## Table: formation energy, maximum atomic spin moment and volume per atom of crystals that contain oxygen

Entries: 10 crystals that contain oxygen. Columns: formation energy, maximum atomic spin moment and volume per atom, as calculated with PBE+U in VASP 6.6.1. Unlike the other columns, the mean atomic mass needs no calculation: the formula fixes it.

```
crystal              mean atomic mass (u)  formation energy (eV/atom)  max. spin moment of an atom (μB)  volume per atom (Å³)
Na4VCr3O8 (C2/m)                       27                      -2.279                               2.9                 10.82
CaMg2Fe2O5 (Cm)                        28                      -2.455                               3.7                 10.89
MnFe2O4 (spinel)                       33                      -1.843                               4.5                 11.46
MgCrCdO4 (Imma)                        36                      -2.034                               2.4                 12.14
VInO4 (Cmcm)                           38                      -2.220                               0.0                 14.32
Ba4Ga2Ni2O9 (Fmmm)                     56                      -2.281                               1.6                 15.47
MnAg5AsO6 (P-31c)                      59                      -0.976                               4.6                 13.44
V2CrAu3O6 (C2/m)                       70                      -1.676                               3.0                 12.84
Cs6FeNiO5 (Cm)                         76                      -1.325                               3.6                 26.72
Cs2MnTl2O4 (P2_1/m)                    88                      -1.418                               3.0                 23.59
```

The formation energy ranges from -2.455 eV/atom for CaMg2Fe2O5 to -0.976 eV/atom for MnAg5AsO6. The formation energy and the mean atomic mass tend to rise together, with some exceptions. The comparison between MnFe2O4 and Ba4Ga2Ni2O9 breaks the pattern. The formation energy is -1.843 eV/atom for MnFe2O4 and -2.281 eV/atom for Ba4Ga2Ni2O9, but the mean atomic mass of MnFe2O4, 33 u, is lower than the 56 u found for Ba4Ga2Ni2O9. The 3 crystals that contain manganese have a mean formation energy of -1.412 eV/atom. The others average -2.039 eV/atom.